This table gathers calculated values of elastic constant C33, Debye temperature, formation energy and density for 13 crystals that contain aluminium. The calculations used SevenNet-l3i5 and were run in SevenNet.

| crystal | structure | C33 (GPa) | elastic Debye temperature (K) | formation energy (eV/atom) | density (g/cm³) |
|---|---|---|---|---|---|
| LuAl3O6 | R3 | 304 | 638 | −3.12 | 6.0 |
| ScAl3O6 | R-3 | 303 | 824 | −3.04 | 3.7 |
| YAlO3 | P3m1 | 59 | 437 | −2.98 | 4.3 |
| Mg3AlInO6 | R3m | 223 | 540 | −2.50 | 4.0 |
| AlAsO4 | P3_221 | 80 | 372 | −1.98 | 3.2 |
| Sc2AlN3 | I4/mmm | 356 | 863 | −1.60 | 4.1 |
| AlBi3O6 | R3 | 93 | 183 | −1.55 | 8.6 |
| Al4Co2RhRu | I4/mmm | 282 | 487 | −0.77 | 7.1 |
| Al3P2N | I-4m2 | 108 | 532 | −0.69 | 2.7 |
| Ta2Al3Pt | P6_3/mmc | 307 | 290 | −0.59 | 11.2 |
| Al2Cu2Pt | R3m | 244 | 324 | −0.32 | 8.9 |
| Al2GaSbAs2 | I-4m2 | 86 | 284 | −0.32 | 4.2 |
| MnAlSn | P4/nmm | 161 | 322 | −0.14 | 6.5 |

As a general tendency, the formation energy is lower in crystals whose Debye temperature is higher. The trend does not hold for Al2Cu2Pt and AlBi3O6. Although Al2Cu2Pt has the higher Debye temperature (324 K versus 183 K), its formation energy of −0.32 eV/atom is higher than the −1.55 eV/atom of AlBi3O6.